Below are the mean nearest-neighbour distance and surface energy of 8 films with (11-20) faces. All values were calculated with MACE-MPA-0 in MACE.

```
crystal	crystal structure	film	mean nearest-neighbour distance (Å)	surface energy (J/m²)
ScGaN2(11-20)	R3m	6.6 Å	1.9391	1.2
WMo2C3(11-20)	P-6m2	7.2 Å	2.1239	3.5
CoCu(11-20)	WC type	5.0 Å	2.3878	1.8
AlNiCu2(11-20)	R-3m	7.8 Å	2.4689	1.4
NiAuSn2(11-20)	P-3m1	12.5 Å	2.6328	0.8
CuAuSn2(11-20)	P-3m1	8.6 Å	2.6869	0.6
AlGaBiSb(11-20)	R3m	6.7 Å	2.6941	0.4
In2SbP(11-20)	R-3m	6.0 Å	2.7533	0.3
```

The mean nearest-neighbour distance of In2SbP(11-20), 2.7533 Å, is the largest value in the table, and that of ScGaN2(11-20), 1.9391 Å, is the smallest. Crystals with a higher surface energy mostly have a smaller mean nearest-neighbour distance. CoCu(11-20) goes against this tendency: its surface energy is higher than that of ScGaN2(11-20) (1.8 J/m² against 1.2 J/m²), yet its mean nearest-neighbour distance is larger (2.3878 Å against 1.9391 Å).